Calculated density of states near the Fermi level, band gap and formation energy of crystals of space group Cmmm that contain germanium

We calculated the density of states near the Fermi level, band gap and formation energy for 9 crystals of space group Cmmm that contain germanium and collected the results in the table below. The method was PBEsol, and the program was Quantum ESPRESSO.

| crystal | DOS within 0.2 eV of the Fermi level (states/eV per atom) | band gap (eV) | formation energy (eV/atom) |
|---|---|---|---|
| Cr3Ge | 0.875 | 0.00 | 0.1703 |
| AlGe | 0.439 | 0.00 | 0.1539 |
| TaWGe4 | 0.281 | 0.00 | -0.1576 |
| TiNbGe2 | 0.534 | 0.00 | -0.4197 |
| HfTiGe2 | 0.480 | 0.00 | -0.5314 |
| Ti2SiGe | 0.588 | 0.00 | -0.5806 |
| Hf3TiGe4 | 0.277 | 0.00 | -0.6116 |
| RuGeO4 | 0.516 | 0.00 | -1.3393 |
| VGeO4 | 0.482 | 0.00 | -2.0797 |

The highest formation energy in the table belonged to Cr3Ge, with 0.1703 eV/atom, and the lowest to VGeO4, with -2.0797 eV/atom. We also compared the density of states near the Fermi level with the formation energy, but in this table the two showed no clear relation. The density of states near the Fermi level alone did not fix the formation energy. For example, HfTiGe2 (0.480 states/eV per atom) and VGeO4 (0.482 states/eV per atom) were very close in density of states near the Fermi level, but their formation energy values, -0.5314 eV/atom and -2.0797 eV/atom, were clearly apart.